This table holds calculated band gap and mean nearest-neighbour distance for 7 crystals that contain silicon. The method was PW91, and the program was ABINIT 10.8.3. Mean atomic mass comes from the formula, not from the calculations.

| crystal | structure | band gap (eV) | mean nearest-neighbour distance (Å) | mean atomic mass (u) |
|---|---|---|---|---|
| SiO2 | P3_221 | 5.8 | 1.618 | 20.03 |
| SiO2 | P4_12_12 | 5.6 | 1.616 | 20.03 |
| SiO2 | rutile | 5.2 | 1.769 | 20.03 |
| SiO2 | fluorite | 1.9 | 1.979 | 20.03 |
| TiWSi2 | P-6m2 | 0.0 | 2.593 | 71.97 |
| SrSi | Cmcm | 0.0 | 2.877 | 57.85 |
| Si3Sn5 | P-43m | 0.0 | 2.673 | 84.73 |

A larger band gap usually goes with a smaller mean nearest-neighbour distance in this table. SiO2 (P3_221) goes against this. Its band gap is larger than that of SiO2 (P4_12_12) (5.8 eV against 5.6 eV). Yet its mean nearest-neighbour distance is larger (1.618 Å against 1.616 Å). Among the 4 crystals that contain oxygen, the mean band gap is 4.6 eV. Among the others it is 0.0 eV.